### Tantalum-doped crystals: distance to the site's neighbours and change in volume per atom

What follows are the calculated distance to the site's neighbours and change in volume per atom of 8 tantalum-doped crystals. The method was PET-OMat-S+D3(BJ), and the program was UPET.

| crystal | crystal structure | defect | mean distance to neighbours (Å) | change in volume (%) |
|---|---|---|---|---|
| Sr2Ti3O8 | C2/m | Ta-doped, cell of 26 atoms | 2.0164 | 1.644 |
| ZrTiO4 | I-4m2 | Ta-doped, −1% biaxial strain in the (001) plane, cell of 30 atoms | 1.9917 | 1.103 |
| WMoSe2S2 | P-6m2 | Ta-doped, cell of 24 atoms | 2.5519 | 0.735 |
| WMoSe3S | P3m1 | Ta-doped, cell of 36 atoms | 2.5004 | 0.373 |
| W4TeS7 | P3m1 | Ta-doped, cell of 36 atoms | 2.4370 | 0.331 |
| Hf2Nb4C5 | C2 | Ta-doped, cell of 33 atoms | 2.2062 | -0.101 |
| InSe | R3m | Ta-doped, cell of 28 atoms | 2.5785 | -1.023 |
| HfSe2 | CdI2 type | Ta-doped, cell of 27 atoms | 2.6105 | -1.954 |

Of all the crystals here, Ta-doped Sr2Ti3O8 has the largest change in volume per atom, at 1.644 %. Ta-doped HfSe2 has the smallest, at -1.954 %. Crystals with a larger distance to the site's neighbours tend to have a smaller change in volume per atom. The tendency does not hold for Ta-doped WMoSe2S2 and Ta-doped Hf2Nb4C5. Of the two, Ta-doped WMoSe2S2 has the larger distance to the site's neighbours, at 2.5519 Å compared with 2.2062 Å. But its change in volume per atom of 0.735 % is larger than the -0.101 % of Ta-doped Hf2Nb4C5. Crystals that contain selenium number 4 here. They have a mean change in volume per atom of -0.467 %, while the others have one of 0.744 %.